For 15 crystals that contain silver, the density of states near the Fermi level and bulk modulus were obtained from LDA calculations carried out with GPAW 26.7.0, and the results are collected in the following table. Mean atomic masses are fixed by the chemical formula and therefore require no calculation.

| crystal | mean atomic mass (u) | DOS within 0.2 eV of the Fermi level (states/eV per atom) | bulk modulus (GPa) |
|---|---|---|---|
| Li2AgPb (F-43m) | 82 | 0.25 | 54.1 |
| Li2AlAg (Heusler) | 37 | 0.29 | 55.6 |
| LiMgAgSn (F-43m) | 64 | 0.17 | 66.0 |
| MgAgSn (half-Heusler) | 84 | 0.34 | 71.6 |
| YAg2Sn (Heusler) | 106 | 0.32 | 96.6 |
| CuAgSn (I4/mmm) | 97 | 0.31 | 101.2 |
| ScAg (CsCl type) | 76 | 0.86 | 102.5 |
| Ag3Bi (Cu3Au type) | 133 | 0.29 | 104.2 |
| Ag3Sn (Cu3Au type) | 111 | 0.28 | 116.3 |
| LiAgPtSn (F-43m) | 107 | 0.30 | 125.9 |
| HfInAg2 (Heusler) | 127 | 0.34 | 138.0 |
| ZrZnAg2 (Heusler) | 93 | 0.34 | 138.5 |
| Ag3Au (Cu3Au type) | 130 | 0.26 | 152.4 |
| TaAg3 (Cu3Au type) | 126 | 1.79 | 161.5 |
| AgMo3 (Cu3Au type) | 99 | 0.60 | 257.1 |

At the upper end of the range of bulk moduli stands AgMo3 with 257.1 GPa, and at the lower end Li2AgPb with 54.1 GPa. As a rule, those crystals whose mean atomic mass is higher also have a bulk modulus that is higher. Not every crystal fits. Ag3Bi has a higher mean atomic mass than AgMo3 (133 u against 99 u), but a lower bulk modulus (104.2 GPa against 257.1 GPa). The 4 crystals that contain lithium have a mean bulk modulus of 75.4 GPa, compared with 130.9 GPa for the others.